Each row is one of 11 point defects in crystals that contain selenium, with its calculated distance to the site's neighbours, substitution energy and change in volume per atom. The method was PET-OMat-S+D3(BJ), and the program was UPET.

| crystal | crystal structure | defect | mean distance to neighbours (Å) | substitution energy (eV) | change in volume (%) |
|---|---|---|---|---|---|
| CdSe | rock salt | I-doped, cell of 32 atoms | 3.001 | -0.13 | 1.83 |
| InSe | P-6m2 | Cl-doped, cell of 32 atoms | 2.736 | -0.27 | 0.37 |
| ZrHf2Se3S3 | P3m1 | Cl-doped, cell of 36 atoms | 2.662 | -0.24 | -0.20 |
| ZrHf2Se4S2 | P3m1 | As-doped, cell of 36 atoms | 2.654 | 2.11 | -0.39 |
| ZrSe2 | CdI2 type | Ta-doped, cell of 27 atoms | 2.607 | 1.79 | -1.87 |
| Al3Tl3TeSe5 | Cm | Ti-doped, cell of 36 atoms | 2.571 | 0.53 | -0.91 |
| WMoSe2S2 | P3m1 | Ta-doped, cell of 24 atoms | 2.498 | -0.81 | 0.55 |
| W4SeS7 | Cm | Cl-doped, cell of 24 atoms | 2.490 | 0.78 | 0.23 |
| Ga2SeS | P-6m2 | Ge-doped, cell of 32 atoms | 2.467 | 1.01 | -0.29 |
| MoSeS | P-6m2 | Ta-doped, cell of 24 atoms | 2.442 | -0.76 | 0.55 |
| SnSeS | P3m1 | N-doped, cell of 24 atoms | 2.191 | 2.73 | -3.86 |

At the top for change in volume per atom stands I-doped CdSe, with 1.83 %. At the bottom stands N-doped SnSeS, with -3.86 %. Crystals with a higher substitution energy tend to have a smaller change in volume per atom. I-doped CdSe breaks the tendency. With -0.13 eV, its substitution energy is higher than the -0.27 eV of Cl-doped InSe. Its change in volume per atom of 1.83 % is larger than the 0.37 % of Cl-doped InSe. These defect energies assume no charge and exchange of atoms with the pure elements.